For 8 crystals of space group P-43m that contain sulfur, we calculated density, lattice parameter a and longitudinal speed of sound with PET-OMat-S in UPET. The results are in the table.

\begin{tabular}{lrrr}
\hline
crystal & density (g/cm³) & a (Å) & longitudinal speed of sound (km/s) \\
\hline
Hg4TeS3 & 7.253 & 6.170 & 2.955 \\
Hg4SeS3 & 7.268 & 6.067 & 3.121 \\
Cd4Te3S & 5.340 & 6.454 & 3.218 \\
Cd4TeS3 & 4.900 & 6.111 & 3.717 \\
Cd4SeS3 & 4.794 & 6.004 & 3.917 \\
Mg3Ag2S4 & 3.387 & 5.891 & 4.543 \\
Zn4SeS3 & 4.312 & 5.520 & 5.024 \\
Zn3BeS4 & 3.712 & 5.303 & 5.839 \\
\hline
\end{tabular}

In longitudinal speed of sound, Hg4TeS3 sits at the bottom with 2.955 km/s. Zn3BeS4 sits at the top with 5.839 km/s. The density and the longitudinal speed of sound mostly run against each other: a higher density usually means a lower longitudinal speed of sound. Not all crystals follow this. Hg4SeS3 has a higher density than Hg4TeS3, 7.268 g/cm³ against 7.253 g/cm³. Its longitudinal speed of sound, 3.121 km/s, is still higher than the 2.955 km/s of Hg4TeS3. Replacing one element by the next in its group lowers the longitudinal speed of sound each time (Zn4SeS3 5.024 km/s, Cd4SeS3 3.917 km/s, Hg4SeS3 3.121 km/s). Crystals that contain tellurium (3 of them) average 3.297 km/s in longitudinal speed of sound, the rest 4.489 km/s.